Table of band gap and effective hole mass for crystals that contain hafnium

Listed here are 15 crystals that contain hafnium together with their band gap and effective hole mass, which were obtained from PBEsol calculations in VASP 6.6.1. The geometries used here come from an earlier relaxation with PBE. Unlike the other columns, the mean atomic mass comes from the formula alone, not from the calculations.

| crystal | mean atomic mass (u) | band gap (eV) | hole mass (mₑ) |
|---|---|---|---|
| BaSrHf2O6 (Cmmm) | 68 | 3.46 | 1.21 |
| Lu4HfSe4O4 (C2/m) | 97 | 0.80 | 0.43 |
| HfSi5C6 (P3m1) | 33 | 1.01 | 0.76 |
| Zr4HfO10 (R-3m) | 47 | 3.28 | 0.71 |
| ZrHfSi2O8 (Pm) | 38 | 4.17 | 2.59 |
| La2HfPbO6 (R-3) | 76 | 2.49 | 0.94 |
| HfTi2GeO8 (Imm2) | 40 | 1.39 | 2.06 |
| Hf2VAlO8 (I-4) | 47 | 1.68 | 2.81 |
| HfGeSn2O8 (Imm2) | 51 | 1.38 | 1.57 |
| Ba2Hf2S3O3 (Fmmm) | 78 | 0.76 | 0.68 |
| HfCd2O4 (Pbam) | 67 | 1.28 | 1.10 |
| Zr3Hf3Ge2O16 (C2) | 50 | 4.09 | 1.92 |
| Hf2SiGeO8 (C2/m) | 49 | 1.45 | 1.74 |
| Zr3Hf3Ti2O16 (C2) | 48 | 3.29 | 3.28 |
| Zr3HfS8 (I-42m) | 59 | 0.89 | 0.45 |

At the upper end of the range of effective hole mass lies Zr3Hf3Ti2O16 with 3.28 mₑ, and at the lower end Lu4HfSe4O4 with 0.43 mₑ. Crystals with a larger band gap tend to have a larger effective hole mass as well. One deviation concerns Zr4HfO10 and HfGeSn2O8, where the band gap is larger for Zr4HfO10 (3.28 eV, compared with 1.38 eV for HfGeSn2O8) but the effective hole mass of Zr4HfO10 (0.71 mₑ) is smaller than that of HfGeSn2O8 (1.57 mₑ). Band gaps calculated with PBEsol are usually smaller than measured ones.